### Zinc-doped crystals, calculated change in volume per atom and density of states near the Fermi level

Below are change in volume per atom and density of states near the Fermi level of 13 zinc-doped crystals. All values were calculated with PBEsol in VASP.

| crystal | crystal structure | defect | change in volume (%) | DOS within 0.4 eV of the Fermi level (states/eV per atom) |
|---|---|---|---|---|
| BaAlAgH6 | F-43m | Zn-doped, cell of 36 atoms | −0.81 | 0.102 |
| AlB3Sb2P2 | Cmm2 | Zn-doped, cell of 32 atoms | 2.24 | 0.147 |
| Li5Al4 | P-3m1 | Zn-doped, cell of 36 atoms | −0.70 | 0.180 |
| SrCuP | P6_3/mmc | Zn-doped, cell of 24 atoms | 0.60 | 0.239 |
| CoPtSi4 | P4/mmm | Zn-doped, cell of 24 atoms | 3.71 | 0.255 |
| CoNi2Si6 | P-3m1 | Zn-doped, cell of 36 atoms | 2.32 | 0.262 |
| AgAuPd2Sn2 | P-3m1 | Zn-doped, cell of 36 atoms | −0.20 | 0.301 |
| Al4Ni3Pt | Cmmm | Zn-doped, cell of 32 atoms | −0.13 | 0.349 |
| TiNbAl6 | C2/m | Zn-doped, cell of 24 atoms | −0.32 | 0.358 |
| In | I4/mmm | Zn-doped, cell of 27 atoms | −1.70 | 0.429 |
| Sc3Ta3Al2N2 | Amm2 | Zn-doped, cell of 30 atoms | −0.42 | 0.567 |
| Mo5SiB2 | I4/mcm | Zn-doped, cell of 32 atoms | 0.30 | 0.588 |
| HfCo2 | cubic Laves | Zn-doped, cell of 24 atoms | 1.50 | 1.230 |

In this set, density of states near the Fermi level does not follow change in volume per atom in any clear way. The 3 crystals that contain cobalt have a mean change in volume per atom of 2.51 %, the rest −0.11 %.